Crystals that contain iron compared by maximum zone-centre phonon frequency without LO shift, maximum atomic spin moment and minimum optical phonon frequency

The table below lists the maximum zone-centre phonon frequency without LO shift, maximum atomic spin moment and minimum optical phonon frequency of 6 crystals that contain iron, as calculated with PBE in VASP. The mean atomic mass in the table is not a result of the calculations but follows directly from the chemical formula.

```
crystal    structure  max. phonon at Γ, no LO shift (cm⁻¹)  mean atomic mass (u)  max. spin moment of an atom (μB)  min. optical phonon at Γ (cm⁻¹)
AlFeNi2       P4/mmm                                321.96                 50.05                              2.77                              159
Fe2SnPbO6         R3                                586.21                 53.36                              3.75                               88
MnFe2Co         P4mm                                290.70                 56.39                              2.62                              192
TaFePb2O6      Fm-3m                                786.47                 74.72                              4.02                             -128
MnFeNiPt        Pmmm                                266.53                 91.14                              3.34                              128
FeCoNiPt        Pmmm                                235.85                 92.14                              2.91                              128
```

With 4.02 μB, TaFePb2O6 shows the largest maximum atomic spin moment of the set, while MnFe2Co, with 2.62 μB, shows the smallest. Taken as a whole, the data suggest that a higher minimum optical phonon frequency is usually accompanied by a smaller maximum atomic spin moment.

The table reports phonon frequencies, with imaginary values written as negative numbers. A structure that has one or more of these is not stable in this form.